## Calculated lattice parameter c, maximum zone-centre phonon frequency without LO shift and mean nearest-neighbour distance of crystals of space group P6/mmm

Using SIESTA with PW91, the lattice parameter c, maximum zone-centre phonon frequency without LO shift and mean nearest-neighbour distance were calculated for each of 6 crystals of space group P6/mmm, and the table records the results.

| crystal | c (Å) | max. phonon at Γ, no LO shift (cm⁻¹) | mean nearest-neighbour distance (Å) |
|---|---|---|---|
| WO3 | 3.8283 | 964 | 1.92 |
| TaB2 | 3.3167 | 813 | 2.01 |
| HfB2 | 3.4899 | 805 | 2.05 |
| ZrB2 | 3.5343 | 780 | 2.07 |
| WS3 | 4.6699 | 458 | 2.34 |
| WSe3 | 4.9346 | 256 | 2.48 |

Reading down the column, we found the highest maximum zone-centre phonon frequency without LO shift for WO3 (964 cm⁻¹) and the lowest maximum zone-centre phonon frequency without LO shift for WSe3 (256 cm⁻¹). Sorting the crystals by mean nearest-neighbour distance gave exactly the reverse of the order obtained by sorting them by maximum zone-centre phonon frequency without LO shift. We split the table into the 3 crystals that contain boron and the others. The mean maximum zone-centre phonon frequency without LO shift was 799 cm⁻¹ for the first group and 559 cm⁻¹ for the second.